The density of states near the Fermi level, formation energy and mean nearest-neighbour distance given here for 10 crystals that contain carbon are calculated values (r2SCAN, VASP 6.6.1).

| crystal | structure | DOS within 0.2 eV of the Fermi level (states/eV per atom) | formation energy (eV/atom) | mean nearest-neighbour distance (Å) |
|---|---|---|---|---|
| ZrC2 | P6/mmm | 0.293 | 0.66 | 2.07 |
| RuC2 | Pmmn | 0.615 | 0.47 | 1.69 |
| Hf3Nb2C5 | I4/mmm | 0.254 | −0.96 | 2.27 |
| HfTiC2 | P4/mmm | 0.123 | −1.04 | 2.25 |
| TaNb2CN2 | I4mm | 0.400 | −1.00 | 2.15 |
| Si7C | R3m | 0.039 | 0.22 | 2.18 |
| Zn2C | P4_2/mnm | 0.082 | 0.55 | 2.02 |
| WSi2C3 | P3m1 | 0.245 | 0.06 | 1.91 |
| TaVC | P-3m1 | 0.333 | −0.60 | 2.11 |
| TaVMoC2 | R3m | 0.617 | −0.47 | 2.12 |

With 0.66 eV/atom, the formation energy of ZrC2 is the highest in the set. With −1.04 eV/atom, that of HfTiC2 is the lowest. In general, the formation energy is lower where the mean nearest-neighbour distance is larger. An exception is Si7C: its mean nearest-neighbour distance is larger than that of TaVC (2.18 Å against 2.11 Å), yet its formation energy is higher (0.22 eV/atom against −0.60 eV/atom). For the 3 crystals that contain tantalum, the mean formation energy is −0.69 eV/atom. For the remaining crystals it is −0.01 eV/atom.